## Minimum direct gap, electron affinity and ionisation energy of films with (100) faces that contain oxygen

This table covers minimum direct gap, electron affinity and ionisation energy for 9 films with (100) faces that contain oxygen. The numbers come from calculations. They were run in GPAW with HSE06@PBE. The crystal structures were relaxed beforehand with r2SCAN.

| crystal | crystal structure | film | minimum direct gap (eV) | electron affinity (eV) | ionisation energy (eV) |
|---|---|---|---|---|---|
| CsRbO2(100) | Imm2 | 8.4 Å | 2.35 | 0.820 | 3.171 |
| ZrSO(100) | P4/nmm | 9.0 Å | 2.68 | 3.794 | 6.476 |
| Mg4Zn3O7(100) | C2/m | 9.5 Å | 4.18 | 2.388 | 5.721 |
| NaNO2(100) | Imm2 | 5.3 Å | 4.41 | 2.332 | 6.583 |
| Na2TeO3(100) | Pma2 | 21.2 Å | 4.45 | 1.196 | 4.901 |
| ZrHfO4(100) | Cmmm | 13.7 Å | 5.63 | 2.954 | 8.581 |
| HfO2(100) | Pca2_1 | 10.4 Å | 6.00 | 2.337 | 8.334 |
| TaAlO4(100) | C2/m | 5.8 Å | 6.34 | 2.549 | 8.861 |
| CaSO4(100) | Cmcm | 10.5 Å | 7.59 | 1.250 | 8.719 |

TaAlO4(100) has the highest ionisation energy in the table, at 8.861 eV. CsRbO2(100) has the lowest, at 3.171 eV. A higher ionisation energy mostly goes with a larger minimum direct gap. The link is not strict. Not every pair fits. ZrSO(100) has the higher ionisation energy, 6.476 eV compared with 4.901 eV for Na2TeO3(100). Its minimum direct gap, 2.68 eV, is smaller than the 4.45 eV of Na2TeO3(100).